We compute the band gap and formation energy of 15 crystals of four elements with r2SCAN, using VASP, and collect the results in the table below. The mean atomic mass does not come from the calculations but follows directly from the formula. Calculations of this kind leave open whether each of these crystals can be synthesised. Some of them exist only as computed structures.

| crystal | band gap (eV) | formation energy (eV/atom) | mean atomic mass (u) |
|---|---|---|---|
| Li6BrClO2 (P4/mmm) | 5.3 | −1.981 | 19 |
| Al5BP2N4 (P3m1) | 0.0 | −1.081 | 22 |
| Mg3Al2SnO8 (Cm) | 3.7 | −2.883 | 27 |
| ZrHf2SnH8 (R-3m) | 0.0 | −0.269 | 48 |
| V2Co4Si3Ge (Amm2) | 0.0 | −0.197 | 49 |
| LiAg3Pd2H4 (Amm2) | 0.0 | −0.056 | 55 |
| Cs2YAgF6 (Fm-3m) | 3.8 | −3.242 | 58 |
| MgZn3W4N8 (C2/m) | 0.6 | −0.599 | 67 |
| Cs2Ca2Br3Cl3 (Pmm2) | 5.4 | −2.479 | 69 |
| Ga4Sb3As2N3 (Cm) | 0.0 | 0.072 | 70 |
| AlIn2SbP2 (P3m1) | 0.0 | −0.296 | 73 |
| AlCu3Ag3Sn (Pm) | 0.0 | 0.031 | 82 |
| Al2In3Sb2As3 (R3m) | 0.0 | −0.335 | 87 |
| Ta2NbVSe8 (P-1) | 0.0 | −0.795 | 95 |
| HgSn2Pb3Te6 (C2/m) | 0.0 | −0.333 | 152 |

The band gap and the formation energy run in opposite directions: where the band gap is larger, the formation energy is usually lower. The trend does not hold for Li6BrClO2 and Mg3Al2SnO8. Although the band gap of Li6BrClO2 is larger (5.3 eV against 3.7 eV), its formation energy is higher (−1.981 eV/atom against −2.883 eV/atom).

Another exception involves Al5BP2N4 and MgZn3W4N8. Here MgZn3W4N8 shows the larger band gap, 0.6 eV against 0.0 eV, and nevertheless a higher formation energy, −0.599 eV/atom against −1.081 eV/atom for Al5BP2N4. The highest formation energy belongs to Ga4Sb3As2N3 (0.072 eV/atom) and the lowest formation energy to Cs2YAgF6 (−3.242 eV/atom).